Table of defect formation energy and outward shift of the neighbours for point defects in crystals that contain indium

Each row is one of 11 point defects in crystals that contain indium. The columns give the defect formation energy and outward shift of the neighbours. These are calculated values (LDA, VASP 6.6.1).

| crystal | crystal structure | defect | defect formation energy (eV) | mean outward shift of neighbours (Å) |
|---|---|---|---|---|
| AlGaInAs3 | Pmm2 | In vacancy (site 1 of 2), cell of 23 atoms | 3.27 | −0.35 |
| AlGa2InS6 | R3 | S vacancy (site 2 of 2), cell of 29 atoms | 2.42 | −0.05 |
| InBP2 | R3m | B-on-P antisite (3-fold site), cell of 28 atoms | 1.87 | −0.23 |
| Ga5InSbAs5 | P3m1 | As-on-Ga antisite (site 5 of 5), cell of 36 atoms | 1.81 | 0.14 |
| In2Ge2O7 | Fd-3m | In vacancy, cell of 43 atoms | 8.60 | 0.11 |
| YAl2In2N5 | R3m | N vacancy (next to 6 In), cell of 39 atoms | 1.98 | 0.00 |
| AlGa4InN6 | Cm | Ga vacancy (site 4 of 4), cell of 35 atoms | 7.86 | 0.19 |
| GaInP2 | P3m1 | P vacancy (next to 4 In), cell of 31 atoms | 2.10 | −0.27 |
| GaInSb2 | P3m1 | Ga-on-In antisite (site 2 of 3), cell of 36 atoms | −0.12 | −0.13 |
| In2SbP | P-4m2 | In-on-P antisite, cell of 32 atoms | 1.62 | 0.16 |
| GaInN2 | P3m1 | N vacancy (site 5 of 6), cell of 35 atoms | 2.01 | −0.08 |

The defect formation energy spans from −0.12 eV for the Ga-on-In antisite in GaInSb2 to 8.60 eV for the In vacancy in In2Ge2O7. Plot outward shift of the neighbours against defect formation energy for these crystals. The points show no clear pattern. 3 crystals in the table contain antimony. Their mean defect formation energy is 1.10 eV. For the others, the mean is 3.76 eV.